Calculated band gap and effective hole mass of crystals that contain antimony

Using Quantum ESPRESSO at the rev-vdW-DF2 level, we have calculated the band gap and effective hole mass of 9 crystals that contain antimony. The results are collected in the table below. The mean atomic mass listed in the table is obtained from the composition alone and not from the calculations.

```
crystal      structure  band gap (eV)  hole mass (mₑ)  mean atomic mass (u)
AlSbO3            P4mm            1.1             0.4                    39
BSbN2             Amm2            1.0             1.6                    40
Sb4Se3S3        Pmc2_1            0.9             0.7                    82
LaGe2SbTe5        P3m1            0.6             0.2                   116
SiSbTe2S            P1            0.6             0.6                    87
Ge2Bi3SbTe8         Pm            0.5             0.1                   137
SiPbSbP            R3m            0.4             0.3                    97
SiSbTe3            R-3            0.4             0.3                   107
Ge2Sb2Te4S         R3m            0.3             0.7                   103
```

On the whole, the data show an inverse tendency, with a smaller effective hole mass mostly found alongside a higher mean atomic mass. Comparing Ge2Sb2Te4S with AlSbO3 illustrates a departure from the trend. With a mean atomic mass of 103 u against 39 u, Ge2Sb2Te4S might be expected to follow the pattern, yet its effective hole mass of 0.7 mₑ is larger than the 0.4 mₑ found for AlSbO3. The effective hole mass is largest for BSbN2, at 1.6 mₑ, and smallest for Ge2Bi3SbTe8, at 0.1 mₑ.